A comparison of longitudinal speed of sound and formation energy across crystals of space group P-43m

The following table lists 11 crystals of space group P-43m together with their longitudinal speed of sound and formation energy, values that were obtained from MACE-MPA-0 calculations carried out in MACE.

```
crystal,longitudinal speed of sound (km/s),formation energy (eV/atom)
Ge7Sn,4.5,0.029
Na3LiI4,2.4,-1.350
TaSi3C4,6.8,0.025
Ge4SnPb3,2.7,0.200
Ge3Sn5,3.3,0.043
Na3LiCl4,3.9,-1.861
Na3LiBr4,2.7,-1.651
Cd4SeS3,3.7,-0.641
Na3Li5Se4,4.2,-1.149
Ca3ZnO4,5.8,-2.546
Al5Ga3Au4,4.0,-0.351
```

- The formation energy offers little guidance as to the longitudinal speed of sound here, since the two show no clear connection across the table.
- Within this set, Ge4SnPb3 has the highest formation energy, at 0.200 eV/atom, whereas Ca3ZnO4 has the lowest formation energy, at −2.546 eV/atom.
- Averaging the formation energy separately gives 0.091 eV/atom for the 3 crystals that contain germanium and −1.190 eV/atom for the rest of the table.